This data set lists the minimum direct gap and electron affinity of 11 films that contain aluminium. All values were calculated with HSE06+D3(BJ) in VASP. All structures were relaxed with PBEsol in an earlier step, and were not relaxed again for these calculations.

| crystal | crystal structure | film | minimum direct gap (eV) | electron affinity (eV) |
|---|---|---|---|---|
| AlGa2InSb4(11-20) | P3m1 | 6.6 Å | 1.0 | 4.299 |
| Al4C3(11-20) | R-3m | 5.0 Å | 1.1 | 4.169 |
| AlB2Sb2As(11-20) | P3m1 | 7.6 Å | 1.3 | 4.237 |
| AlGaSbP(11-20) | P3m1 | 6.1 Å | 1.4 | 4.413 |
| Na3AlP2(001) | Ibam | 4.5 Å | 1.6 | 1.938 |
| Al5As4P(100) | Imm2 | 8.0 Å | 1.9 | 4.049 |
| Al2PN(11-20) | P3m1 | 5.2 Å | 2.5 | 3.570 |
| Ga3AlAs4(11-20) | P3m1 | 4.0 Å | 2.5 | 3.461 |
| AlTlAsP(11-20) | P3m1 | 4.1 Å | 2.6 | 3.562 |
| AlN(10-10) | wurtzite | 13.5 Å | 4.0 | 2.585 |
| AlH3(010) | Pnnm | 11.0 Å | 4.1 | 2.980 |

The largest electron affinity in the table belongs to AlGaSbP(11-20) (4.413 eV), and the smallest to Na3AlP2(001) (1.938 eV). Sorting the table by minimum direct gap shows that the electron affinity is mostly smaller where the minimum direct gap is larger, though not in every case. The trend does not hold for AlTlAsP(11-20) and Na3AlP2(001). Although AlTlAsP(11-20) has the larger minimum direct gap of the two (2.6 eV versus 1.6 eV), its electron affinity of 3.562 eV is larger than that of Na3AlP2(001) (1.938 eV). The same holds for AlGaSbP(11-20) compared with Al4C3(11-20): although the minimum direct gap of AlGaSbP(11-20) (1.4 eV) is larger than that of Al4C3(11-20) (1.1 eV), the electron affinity of AlGaSbP(11-20) is larger, at 4.413 eV against 4.169 eV. The 3 crystals that contain antimony have a mean electron affinity of 4.316 eV. For the remaining entries the mean is 3.289 eV.